# Point defects in crystals that contain niobium: substitution energy and density of states near the Fermi level from calculations

Each row is one of 9 point defects in crystals that contain niobium, and the columns give the substitution energy and density of states near the Fermi level. The numbers are calculated, using PBE+D3(BJ) as implemented in VASP.

| crystal | crystal structure | defect | substitution energy (eV) | DOS within 0.4 eV of the Fermi level (states/eV per atom) |
|---|---|---|---|---|
| NbWTeS3 | P3m1 | Ga-doped, cell of 24 atoms | 2.1 | 0.27 |
| NbWSe2S2 | P3m1 | In-doped, cell of 24 atoms | 3.8 | 0.28 |
| NbW3Te8 | Pm | V-doped, cell of 48 atoms | 0.4 | 0.31 |
| ZrNbMo2S8 | P3m1 | Fe-doped, cell of 36 atoms | 2.8 | 0.39 |
| NbMoS4 | Pmma | Sb-doped, cell of 24 atoms | 4.9 | 0.39 |
| NbWTe4 | Cm | P-doped, cell of 36 atoms | 0.5 | 0.48 |
| TaNbSe2S2 | P3m1 | Cl-doped, cell of 24 atoms | −0.4 | 0.57 |
| Nb2SeS3 | P3m1 | Br-doped, cell of 24 atoms | −0.7 | 0.60 |
| NbSeS | P-3m1 | Cl-doped, cell of 24 atoms | −1.0 | 0.62 |

In general, a higher substitution energy comes with a lower density of states near the Fermi level in this table, with some exceptions. Sb-doped NbMoS4 and Ga-doped NbWTeS3 go against the trend. Sb-doped NbMoS4 has the higher substitution energy of the two (4.9 eV versus 2.1 eV), but its density of states near the Fermi level of 0.39 states/eV per atom is higher than the 0.27 states/eV per atom we get for Ga-doped NbWTeS3. Of all the crystals here, Cl-doped NbSeS has the highest density of states near the Fermi level, at 0.62 states/eV per atom, and Ga-doped NbWTeS3 has the lowest, at 0.27 states/eV per atom. The 4 crystals that contain tungsten have a mean density of states near the Fermi level of 0.34 states/eV per atom. For the rest, the mean is 0.51 states/eV per atom.